Results for crystals of space group P3m1: band gaps

For 7 crystals of space group P3m1, band gaps were calculated with GLLB-SC in GPAW. The table sums up what came out. All structures used here come from an earlier relaxation with rev-vdW-DF2. Unlike the other columns, mean atomic mass follows from the chemical formula alone.

| crystal | mean atomic mass (u) | band gap (eV) |
|---|---|---|
| PbIBr | 138 | 4.1 |
| Ca3SnI8 | 105 | 3.4 |
| HgPbS2 | 118 | 1.5 |
| WMoSe2S2 | 84 | 1.3 |
| ZrSnSe2S2 | 72 | 1.3 |
| WMoTe2SeS | 108 | 0.8 |
| W2Mo2Te7Se | 128 | 0.8 |

If we split the table, the 4 crystals that contain selenium come to 1.1 eV on average for band gap, and the remaining ones to 3.0 eV. We could not find any clear link between band gap and mean atomic mass in these results.